We calculate the densities of 14 crystals that contain titanium with PBE, using Quantum ESPRESSO, and collect the results in the table below. Unlike the other values, the mean atomic mass follows directly from the formula. Compared with measurement, PBE usually gives slightly larger volumes. The densities are then slightly too low.

\begin{tabular}{lrrr}
\hline
crystal & structure & density (g/cm³) & mean atomic mass (u) \\
\hline
Hf3TiO8 & P2/m & 8.012 & 59.3 \\
TiNb2CN2 & P-3m1 & 7.163 & 45.6 \\
HfTi3O8 & Cm & 5.035 & 37.5 \\
ZrTiO4 & I4\_1/amd & 4.479 & 33.8 \\
ZrTiGe2O8 & Immm & 5.268 & 34.4 \\
TiGeO4 & Pnc2 & 5.092 & 30.7 \\
TiNbO4 & Pmn2\_1 & 4.991 & 34.1 \\
HfTi2TaN4 & P3m1 & 10.165 & 63.9 \\
ZrTi3O8 & Amm2 & 3.975 & 30.2 \\
Zr4HfTi3Si8 & Pm & 5.684 & 57.0 \\
TiPt2IrSi4 & Pm & 10.084 & 92.8 \\
TiSiO4 & R3m & 1.861 & 23.3 \\
Hf2Ti2CN & Pm & 9.182 & 79.8 \\
Ba3Ti2TaO9 & P4/mmm & 6.831 & 55.5 \\
\hline
\end{tabular}

In most cases, a higher mean atomic mass goes together with a higher density. One departure is seen for TiNbO4, whose mean atomic mass of 34.1 u is higher than the 30.7 u of TiGeO4, while its density of 4.991 g/cm³ is lower than the 5.092 g/cm³ of TiGeO4.